# Transverse speed of sound, elastic constant C11 and longitudinal speed of sound across a set of crystals of space group P4/mmm

For 11 crystals of space group P4/mmm, the table gives the transverse speed of sound, elastic constant C11 and longitudinal speed of sound obtained from rigid-ion Morse calculations in LAMMPS.

| crystal | transverse speed of sound (km/s) | C11 (GPa) | longitudinal speed of sound (km/s) |
|---|---|---|---|
| Sr3MgO4 | 3.117 | 134.9 | 5.5 |
| Ba3TiSn2O9 | 3.671 | 253.5 | 6.4 |
| Ba2GeSnO6 | 3.674 | 253.4 | 6.4 |
| SrZnSn2O6 | 3.759 | 291.9 | 6.6 |
| CaTiAl2O6 | 3.876 | 241.8 | 8.3 |
| BaSrZrSnO6 | 3.960 | 335.3 | 6.9 |
| Ba4Zr3SnO12 | 3.974 | 351.0 | 6.9 |
| BaSr2Ge3O9 | 3.998 | 272.1 | 7.2 |
| BaSrZr2O6 | 4.212 | 387.0 | 7.4 |
| Sr3Zr2SnO9 | 4.213 | 367.2 | 7.4 |
| CaZr2ZnO6 | 4.582 | 428.9 | 8.3 |

The highest elastic constant C11 in the table belongs to CaZr2ZnO6 (428.9 GPa), the lowest to Sr3MgO4 (134.9 GPa). Where the elastic constant C11 is higher, the transverse speed of sound is usually higher too. Compare Ba3TiSn2O9 and CaTiAl2O6. Although the elastic constant C11 of Ba3TiSn2O9 is higher (253.5 GPa against 241.8 GPa), its transverse speed of sound (3.671 km/s) is lower than the 3.876 km/s of CaTiAl2O6. Averaged over the 5 crystals that contain zirconium, the elastic constant C11 comes to 373.9 GPa. For the others the mean is 241.3 GPa.